A table of electron affinity, band gap and ionisation energy for single layers

This table collects calculated electron affinity, band gap and ionisation energy for 10 single layers, obtained with vdW-DF-cx in Quantum ESPRESSO. The crystal structures had been relaxed with PBE before these calculations.

| crystal | electron affinity (eV) | band gap (eV) | ionisation energy (eV) |
|---|---|---|---|
| Ge2TeSe | 3.51 | 0.988 | 4.497 |
| GeTe | 3.52 | 0.868 | 4.383 |
| GeSe | 3.52 | 1.168 | 4.691 |
| ScSbTe2Se | 4.36 | 0.964 | 5.321 |
| BiSbTe2Se | 4.61 | 0.707 | 5.316 |
| Y2S3 | 4.66 | 2.552 | 7.215 |
| Y2Se3 | 4.67 | 2.087 | 6.760 |
| Y2Te3 | 4.71 | 1.202 | 5.914 |
| Hf2Se3S | 5.14 | 0.673 | 5.818 |
| HfS2 | 5.19 | 1.316 | 6.507 |

Crystals with a larger electron affinity mostly have a higher ionisation energy as well. The tendency does not hold for Hf2Se3S and Y2S3. Although the electron affinity of Hf2Se3S is larger (5.14 eV against 4.66 eV), its ionisation energy is lower (5.818 eV against 7.215 eV). BiSbTe2Se and Y2Se3 have nearly the same electron affinity (4.61 eV and 4.67 eV) but clearly different ionisation energies (5.316 eV and 6.760 eV).